The table below lists the band gap and formation energy of 12 crystals of space group Cm that contain selenium. All values were calculated with LDA in GPAW 26.7.0. Measured band gaps are usually larger than those calculated with LDA.

```
crystal,band gap (eV),formation energy (eV/atom)
Be2TeSe,1.919,-0.570
Zn6Te3SeS2,0.936,-0.570
Cs2Hg2Sb2Se3S3,0.930,-0.577
Cd2TeSe,0.373,-0.436
Cd6Te3SeS2,0.364,-0.477
Cd4TeSe3,0.264,-0.484
Cd6TeSe5,0.227,-0.504
ZnInCuSe3,0.000,-0.484
Pt2TeSeS2,0.000,-0.463
Hg4TeSe3,0.000,-0.190
Ge2Sb2SeS4,0.000,-0.301
Hg6Te3SeS2,0.000,-0.191
```

A single element is replaced by the next one down its group in the series Zn6Te3SeS2 0.936 eV, Cd6Te3SeS2 0.364 eV, Hg6Te3SeS2 0.000 eV. At each step, the band gap falls. It can be seen that formation energy and band gap mostly run in opposite directions: the crystals with a higher formation energy usually have a smaller band gap. The trend does not hold everywhere. Compared with ZnInCuSe3, Cd2TeSe has a higher formation energy (-0.436 eV/atom against -0.484 eV/atom), but its band gap is larger (0.373 eV against 0.000 eV). A further exception is found for Cd6Te3SeS2 and Cd6TeSe5. The higher formation energy is held by Cd6Te3SeS2 (-0.477 eV/atom against -0.504 eV/atom), yet its band gap is larger: 0.364 eV compared with 0.227 eV for Cd6TeSe5. Clearly different values of band gap are obtained for Be2TeSe (1.919 eV) and Cs2Hg2Sb2Se3S3 (0.930 eV), even though their formation energy is nearly the same (-0.570 eV/atom and -0.577 eV/atom).